### Calculated volume per atom and density of crystals that contain phosphorus

The volume per atom and density shown here for 14 crystals that contain phosphorus come from MACE-MPA-0 calculations run in MACE. No calculation is needed for the mean atomic mass, since the formula fixes it.

<table>
<tr><th>crystal</th><th>structure</th><th>volume per atom (Å³)</th><th>density (g/cm³)</th><th>mean atomic mass (u)</th></tr>
<tr><td>AlIn3Sb2P2</td><td>Pmm2</td><td>29.347</td><td>4.8</td><td>85</td></tr>
<tr><td>Ga3InSb2P2</td><td>R3m</td><td>26.728</td><td>4.9</td><td>79</td></tr>
<tr><td>Eu3Zn6AsP5</td><td>P31m</td><td>20.202</td><td>5.9</td><td>72</td></tr>
<tr><td>Zn2GeSbP</td><td>P4mm</td><td>22.487</td><td>5.3</td><td>71</td></tr>
<tr><td>AlIn3P4</td><td>P3m1</td><td>25.078</td><td>4.1</td><td>62</td></tr>
<tr><td>Ga6SbAsP4</td><td>Pm</td><td>22.641</td><td>4.5</td><td>62</td></tr>
<tr><td>Al4GaSb3P2</td><td>Imm2</td><td>25.747</td><td>3.9</td><td>60</td></tr>
<tr><td>AgP3</td><td>Cu3Au type</td><td>16.139</td><td>5.2</td><td>50</td></tr>
<tr><td>Ga8P7N</td><td>Fm-3m</td><td>15.947</td><td>5.1</td><td>49</td></tr>
<tr><td>AlGa5P6</td><td>Cm</td><td>20.976</td><td>3.7</td><td>47</td></tr>
<tr><td>Ni2PCl</td><td>P-4m2</td><td>16.607</td><td>4.6</td><td>46</td></tr>
<tr><td>Mn2PCl</td><td>P-6m2</td><td>16.384</td><td>4.5</td><td>44</td></tr>
<tr><td>B6SbAsP4</td><td>C222</td><td>13.070</td><td>4.1</td><td>32</td></tr>
<tr><td>GaBPN</td><td>Pmc2_1</td><td>12.058</td><td>4.3</td><td>31</td></tr>
</table>

The volume per atom ranges from 12.058 Å³ for GaBPN up to 29.347 Å³ for AlIn3Sb2P2. The mean atomic mass and the volume per atom mostly move together, so a higher mean atomic mass usually means a larger volume per atom. Eu3Zn6AsP5 and Al4GaSb3P2 go against the trend. With 72 u against 60 u, Eu3Zn6AsP5 has the higher mean atomic mass, yet its volume per atom of 20.202 Å³ is smaller than the 25.747 Å³ of Al4GaSb3P2. For the 3 crystals that contain indium, the mean volume per atom comes to 27.051 Å³. The remaining crystals average 18.387 Å³.